### Crystals of space group C2/c: net spin moment per atom and density

The values of net spin moment per atom and density in the table come from PBE calculations in VASP 6.6.1 on 10 crystals of space group C2/c.

```
crystal     net moment per atom (μB)  density (g/cm³)
Ni3Pt                           0.58           12.586
Co4B3                           0.17            7.680
Li3Ni2SbO6                      0.33            4.997
CdNiSi2O6                       0.20            4.680
CsFeTe2                         0.00            4.645
KFeTe2                          0.00            4.313
SrNiSi2O6                       0.20            4.194
KFeSe2                          0.73            3.784
KCoS2                           0.00            2.830
KMnS2                           0.50            2.640
```

At 12.586 g/cm³, the density of Ni3Pt exceeds that of every other crystal here, and at 2.640 g/cm³, the density of KMnS2 falls below all the rest. Across the table, the net spin moment per atom gives no clear guide to the density. The mean density reaches 3.392 g/cm³ among the 4 crystals that contain potassium and 6.464 g/cm³ among the rest. PBE usually gives volumes slightly larger than measured, and so densities slightly too low.